Crystals of space group P3m1 and their computed mean nearest-neighbour distance, minimum direct gap and elastic constant C33

Here we gather the calculated mean nearest-neighbour distance, minimum direct gap and elastic constant C33 of 11 crystals of space group P3m1. Every value was obtained with PBE using the unnamed code.

| crystal | mean nearest-neighbour distance (Å) | minimum direct gap (eV) | C33 (GPa) |
|---|---|---|---|
| Sc2GaN3 | 2.04 | 2.06 | 136.93 |
| YScAlN3 | 2.23 | 1.53 | 411.10 |
| Si2Ge | 2.39 | 1.12 | 171.95 |
| Si3PbC4 | 1.92 | 0.99 | 428.58 |
| Mg2Cd2TeSe3 | 2.65 | 0.93 | 68.51 |
| Pb6TeSe5 | 3.06 | 0.91 | 93.29 |
| CsAu3PCl | 2.59 | 0.75 | 8.62 |
| Zn2CdHgS4 | 2.41 | 0.68 | 113.78 |
| GaBPN | 1.79 | 0.42 | 415.91 |
| Zn6TeSe4S | 2.47 | 0.34 | 109.67 |
| Zn2Cd4TeS5 | 2.49 | 0.26 | 94.12 |

The two ends of the table in elastic constant C33 are Si3PbC4, with 428.58 GPa, and CsAu3PCl, with 8.62 GPa, the former having the highest elastic constant C33 and the latter the lowest elastic constant C33. The table suggests that the mean nearest-neighbour distance runs against the elastic constant C33, so that a higher elastic constant C33 generally goes along with a smaller mean nearest-neighbour distance. Pb6TeSe5 and CsAu3PCl run against this tendency. Pb6TeSe5 has the higher elastic constant C33 (93.29 GPa against 8.62 GPa), while its mean nearest-neighbour distance of 3.06 Å is larger than the 2.59 Å of CsAu3PCl. Averaged over the 3 crystals that contain nitrogen, the elastic constant C33 comes to 321.31 GPa. The remaining crystals give a mean of 136.06 GPa.